Computed densities of states near the Fermi level for crystals that contain niobium

For 8 crystals that contain niobium, the densities of states near the Fermi level were calculated with WC using FLEUR, and the results are collected in the table below. The crystal structures used in these calculations had previously been relaxed with PBEsol. Unlike the other columns, the mean atomic mass is not calculated but is determined by the formula alone.

| crystal | structure | mean atomic mass (u) | DOS within 0.2 eV of the Fermi level (states/eV per atom) |
|---|---|---|---|
| Nb2WMo | Cmmm | 116 | 0.61 |
| NbWSe4 | Cmmm | 99 | 0.69 |
| NbMo | P2/m | 94 | 0.61 |
| TaNbC2 | R-3m | 74 | 0.34 |
| NbPSe | Immm | 68 | 0.47 |
| NbP | NiAs type | 62 | 0.40 |
| NbAl6W | C2/m | 55 | 0.43 |
| Zr2NbN3 | Immm | 53 | 0.36 |

The density of states near the Fermi level ranges from 0.34 states/eV per atom for TaNbC2 to 0.69 states/eV per atom for NbWSe4. Crystals with a higher mean atomic mass tend to have a higher density of states near the Fermi level as well, although the relation is not strict. TaNbC2 departs from this tendency: its mean atomic mass is higher than that of NbAl6W (74 u against 55 u), yet its density of states near the Fermi level is lower (0.34 states/eV per atom against 0.43 states/eV per atom). A mean density of states near the Fermi level of 0.58 states/eV per atom is found for the 3 crystals that contain tungsten, compared with 0.44 states/eV per atom for the rest of the table.